### Table of band gap and formation energy for crystals that contain oxygen

This table gives the band gap and formation energy of 14 crystals that contain oxygen. The values are results of calculations with LDA in GPAW. The column for mean atomic mass is taken from the formula alone, not from the calculations.

\begin{tabular}{lrrr}
\hline
crystal & band gap (eV) & formation energy (eV/atom) & mean atomic mass (u) \\
\hline
Hf4SO7 (P1) & 3.17 & -3.516 & 71.50 \\
ZrTiPb2O6 (R3m) & 2.51 & -2.711 & 64.95 \\
Ba2ZrHfO6 (P4/mmm) & 3.32 & -3.699 & 64.04 \\
SrCaPb2O6 (P4/mmm) & 0.00 & -1.856 & 63.81 \\
HfWO5 (Amm2) & 0.00 & -2.942 & 63.19 \\
VIrO4 (Cmmm) & 0.00 & -1.934 & 51.19 \\
Sr2LaNbO6 (Amm2) & 1.80 & -3.180 & 50.30 \\
Sr2HfTiO6 (P4mm) & 2.59 & -3.597 & 49.76 \\
BaSrTiSnO6 (F-43m) & 3.19 & -3.042 & 48.75 \\
BaSrTi2O6 (P4/mmm) & 1.81 & -3.503 & 41.67 \\
Lu2Si3O9 (P6\_3/mcm) & 4.38 & -3.342 & 41.30 \\
Zn5Cu3O8 (Amm2) & 0.00 & -1.256 & 40.35 \\
CaNbSO2 (P4/mmm) & 0.00 & -2.538 & 39.41 \\
SrMgNb2O6 (P4/mmm) & 0.00 & -2.890 & 39.37 \\
\hline
\end{tabular}

The band gap and the formation energy tend to move in opposite directions. Where the band gap is larger, the formation energy is mostly lower. Not every pair follows this. BaSrTiSnO6 has a band gap of 3.19 eV, and BaSrTi2O6 one of 1.81 eV. The formation energy of BaSrTiSnO6 is higher, however, at −3.042 eV/atom compared with −3.503 eV/atom.